This table holds the volume per atom, band gap and formation energy of 13 crystals that contain oxygen. All values were computed in VASP at the PBEsol level.

```
crystal	volume per atom (Å³)	band gap (eV)	formation energy (eV/atom)
Na2PtGeO4 (P-3m1)	14.2	0.0	-0.87
Ca6Ti2CoNiO12 (R32)	11.7	0.0	-2.68
Hf2TiNbO8 (P1)	10.7	0.0	-3.27
Zr2NbSnO8 (P-4m2)	11.1	0.0	-2.80
GaCuSn2O6 (R3)	11.4	0.0	-1.48
Li2TeH2O (Pm)	13.0	0.3	-0.95
Cd2GeSn2O8 (C2/m)	13.7	0.8	-1.46
Li3Cu5O4 (C2)	12.3	1.4	-0.93
LiMnPO4 (R-3)	11.8	1.5	-2.09
CdSiO3 (R32)	10.2	1.7	-1.92
SiPbO4 (I-4)	18.1	1.8	-1.70
MgSnO3 (Pnma)	11.0	2.2	-2.14
Na2H2SO (Pm)	14.0	2.9	-1.00
```

Of the crystals in the table, SiPbO4 has the largest volume per atom, 18.1 Å³, and CdSiO3 the smallest, 10.2 Å³. In most cases a crystal whose formation energy is higher than another's also has a volume per atom that is larger. One case against the tendency: Li3Cu5O4 has a formation energy of -0.93 eV/atom and SiPbO4 one of -1.70 eV/atom, but the volume per atom of Li3Cu5O4 (12.3 Å³) is smaller than that of SiPbO4 (18.1 Å³).